None of the numbers below were measured. The electron affinity and band gap of these 10 films that contain hafnium were calculated with r2SCAN in VASP. For the geometry, an earlier relaxation with PBEsol was used.

```
crystal          crystal structure                     film  electron affinity (eV)  band gap (eV)
HfSnS4(110)                   Imma                   10.2 Å                   5.050            1.4
Hf3Se2O4(100)                    –   8 Å, Se at the surface                   4.815            1.2
Hf3SiO8(010)                  Cmmm                    9.9 Å                   4.752            2.7
ZrHfSO3(010)                     –   10 Å, S at the surface                   4.574            2.7
ZrHfSeO3(010)                    –  10 Å, Se at the surface                   4.538            2.2
Hf2Ti2SeO7(100)                  –   8 Å, Se at the surface                   4.345            3.0
Hf2SO3(001)                      –   10 Å, S at the surface                   4.041            3.1
ZrHfO4(010)                     Pc                   15.1 Å                   3.415            4.0
HfSiO4(100)                 P4/nbm                   10.1 Å                   3.371            4.5
HfO2(001)                   P2_1/c                   10.3 Å                   3.145            4.3
```

HfSnS4(110) has the largest electron affinity in the table, at 5.050 eV, and HfO2(001) the smallest, at 3.145 eV. The band gap generally moves against the electron affinity. Crystals with a larger electron affinity mostly show a smaller band gap, even if not all of them do. The trend does not hold for Hf3SiO8(010) and ZrHfSeO3(010). With 4.752 eV against 4.538 eV, Hf3SiO8(010) is the one whose electron affinity is larger, but its band gap is larger (2.7 eV against 2.2 eV). Although the electron affinity of Hf3Se2O4(100) (4.815 eV) is close to that of Hf3SiO8(010) (4.752 eV), the two differ clearly in band gap: 1.2 eV for Hf3Se2O4(100), 2.7 eV for Hf3SiO8(010).